The table below lists the band gap and density of 11 crystals that contain magnesium, all of which I calculated with TM in VASP.

<table>
<tr><th>crystal</th><th>band gap (eV)</th><th>density (g/cm³)</th></tr>
<tr><td>Mg3CdS4 (P-43m)</td><td>2.9</td><td>2.83</td></tr>
<tr><td>MgF2 (rutile)</td><td>7.0</td><td>3.21</td></tr>
<tr><td>MgSiAs2 (I-42d)</td><td>1.1</td><td>3.63</td></tr>
<tr><td>MgTe (R3m)</td><td>2.8</td><td>3.80</td></tr>
<tr><td>MgSiO3 (Cmcm)</td><td>5.2</td><td>4.09</td></tr>
<tr><td>MgTiN2 (R-3m)</td><td>0.4</td><td>4.26</td></tr>
<tr><td>Mg2GaAgTe4 (I-42m)</td><td>1.6</td><td>4.86</td></tr>
<tr><td>MgTe (NiAs type)</td><td>1.0</td><td>4.93</td></tr>
<tr><td>MgInSb (half-Heusler)</td><td>0.0</td><td>5.10</td></tr>
<tr><td>MgAuP (P4/nmm)</td><td>0.0</td><td>8.04</td></tr>
<tr><td>MgHfN2 (R-3m)</td><td>1.2</td><td>8.65</td></tr>
</table>

Of all the crystals in the table, MgHfN2 has the highest density (8.65 g/cm³) and Mg3CdS4 the lowest (2.83 g/cm³). As far as I can see, the density tends to be lower where the band gap is larger, with some exceptions. For MgHfN2 and MgTiN2, the relation is reversed. The band gap of MgHfN2 is larger (1.2 eV against 0.4 eV), but its density is higher (8.65 g/cm³ against 4.26 g/cm³). A further exception in my data is MgSiO3 compared with MgSiAs2. Although the band gap of MgSiO3 is larger (5.2 eV, against 1.1 eV for MgSiAs2), its density is higher, at 4.09 g/cm³ compared with 3.63 g/cm³.